**Calculated lattice parameter a, Fermi velocity and density of states near the Fermi level of crystals with the Heusler structure**

Listed here are 9 crystals with the Heusler structure together with their lattice parameter a, Fermi velocity and density of states near the Fermi level. The calculations used PBEsol as implemented in VASP.

| crystal | a (Å) | mean Fermi velocity (×10⁵ m/s) | DOS within 0.2 eV of the Fermi level (states/eV per atom) |
|---|---|---|---|
| MgSc2Tl | 7.056 | 1.976 | 1.0 |
| LiY2Al | 7.223 | 2.326 | 0.9 |
| Sc2ZnGa | 6.604 | 3.038 | 0.7 |
| Ca2LiAl | 7.529 | 3.487 | 0.6 |
| AgPd2Ge | 6.221 | 6.972 | 0.5 |
| Au2PtSn | 6.568 | 7.653 | 0.4 |
| Li2AlAg | 6.176 | 10.510 | 0.3 |
| Cu2AuSn | 6.273 | 11.011 | 0.3 |
| Li2AlIn | 6.456 | 11.281 | 0.3 |

As a rule, the entries with a larger lattice parameter a are also those with a higher density of states near the Fermi level. The trend does not hold for Ca2LiAl and MgSc2Tl. Although the lattice parameter a of Ca2LiAl is larger (7.529 Å versus 7.056 Å), its density of states near the Fermi level is lower (0.6 states/eV per atom versus 1.0 states/eV per atom). The largest lattice parameter a in the table belongs to Ca2LiAl, at 7.529 Å, and the smallest to Li2AlAg, at 6.176 Å.